**Results for films that contain nitrogen: surface energy and mean nearest-neighbour distance**

Each of the 8 films that contain nitrogen below was calculated with SevenNet-l3i5 in SevenNet 0.13.0, and the table gives the resulting surface energy and mean nearest-neighbour distance.

```
crystal        crystal structure    film  surface energy (J/m²)  mean nearest-neighbour distance (Å)
TiMoN2(11-20)              P-6m2   5.7 Å                    2.0                                2.039
Sc2BiN3(010)                Immm   4.8 Å                    0.3                                2.142
TiN(001)               rock salt  14.7 Å                    1.6                                2.088
Ti2CN(010)                  C2/m   4.5 Å                    3.1                                2.046
Zr2NbCN2(010)               Imm2   6.8 Å                    1.4                                2.199
Zr2HfCN2(001)               Immm   9.8 Å                    1.7                                2.229
TaVN2(100)                  Imm2   4.3 Å                    2.7                                2.004
BN(110)              zinc blende  12.7 Å                    2.2                                1.532
```

As a tendency, the crystals with the larger mean nearest-neighbour distances are those with the lower surface energies, with some exceptions. This does not hold for Ti2CN(010) against BN(110). With 2.046 Å its mean nearest-neighbour distance is larger than the 1.532 Å of BN(110), but its surface energy is higher: 3.1 J/m² compared with 2.2 J/m². A further case is Zr2HfCN2(001) compared with Sc2BiN3(010). Although Zr2HfCN2(001) has the larger mean nearest-neighbour distance of the two, at 2.229 Å against 2.142 Å, it shows the higher surface energy, 1.7 J/m² against 0.3 J/m². The largest mean nearest-neighbour distance in the set belongs to Zr2HfCN2(001) at 2.229 Å, the smallest to BN(110) at 1.532 Å.